Calculated values of formation energies for a set of crystals of space group P3m1 that contain carbon

For this table we calculated the formation energies of 16 crystals of space group P3m1 that contain carbon, using rev-vdW-DF2 as implemented in Quantum ESPRESSO 7.5. Mean atomic masses are taken from the formulas and are not part of the calculated output.

| crystal | mean atomic mass (u) | formation energy (eV/atom) |
|---|---|---|
| Si5GeSnC5 | 33 | -0.105 |
| Si6GeC5 | 25 | -0.077 |
| Zr2Si6Ge3C5 | 39 | 0.045 |
| HfSi7Ge4C4 | 45 | 0.126 |
| Si7PbC4 | 38 | 0.135 |
| NbSi7Ge4C4 | 39 | 0.150 |
| TaSi7Ge4C4 | 45 | 0.161 |
| NbSnPbC | 108 | 0.296 |
| VSnPbC | 97 | 0.346 |
| ZrGeSnC | 74 | 0.384 |
| SiGeSn3C3 | 62 | 0.428 |
| Mo3Ge2Sn3C4 | 70 | 0.555 |
| SiGe2C | 46 | 0.562 |
| TaSnPbC | 130 | 0.573 |
| GeSn2C | 81 | 0.591 |
| GePb4C3 | 117 | 1.253 |

The highest formation energy in this set belongs to GePb4C3 (1.253 eV/atom). The lowest belongs to Si5GeSnC5 (-0.105 eV/atom). Crystals with a higher formation energy tend to have a higher mean atomic mass as well, though not in every case. An example that goes the other way: the formation energy of SiGe2C (0.562 eV/atom) is higher than that of NbSnPbC (0.296 eV/atom), and still SiGe2C has a lower mean atomic mass, 46 u compared with 108 u. Of the crystals in the table, 9 contain silicon. Their mean formation energy is 0.158 eV/atom, while the rest average 0.571 eV/atom. SiGe2C and TaSnPbC have nearly the same formation energy (0.562 eV/atom and 0.573 eV/atom), but their mean atomic masses clearly differ: 46 u against 130 u.